The formation energy, mean nearest-neighbour distance and band gap shown for these 10 crystals that contain calcium are calculated values, obtained with PBEsol in GPAW. One column stands apart: the mean atomic mass follows from the composition, not from the calculations.

```
crystal             mean atomic mass (u)  formation energy (eV/atom)  mean nearest-neighbour distance (Å)  band gap (eV)
Ca2BeN2 (I4/mmm)                      23                      -1.017                               1.8962          0.995
CaO (rock salt)                       28                      -3.025                               2.3892          3.583
CaAlSi (P-6m2)                        32                      -0.398                               2.6907          0.000
SrCaTi2O6 (P4/mmm)                    32                      -3.199                               2.0898          1.877
CaMgCo4S8 (F-43m)                     40                      -0.741                               2.2915          0.647
Ca3GeN (Pm-3m)                        41                      -0.785                               2.5810          0.000
CaNi2Si2 (I4/mmm)                     43                      -0.686                               2.4406          0.000
Ca2TaSnO6 (P4/mmm)                    48                      -2.444                               2.1673          0.000
BaCaMg4As4 (P2/m)                     57                      -0.923                               2.7558          1.017
CaHfCu7Hg3 (Pm)                      105                      -0.039                               2.5571          0.000
```

- The 3 crystals that contain oxygen have a mean band gap of 1.820 eV, against 0.380 eV for the rest.
- Where the formation energy is higher, the band gap is usually smaller.
- One pair that goes against it is CaMgCo4S8 and Ca2TaSnO6. Although CaMgCo4S8 has the higher formation energy, -0.741 eV/atom compared with -2.444 eV/atom, its band gap of 0.647 eV is larger than the 0.000 eV of Ca2TaSnO6.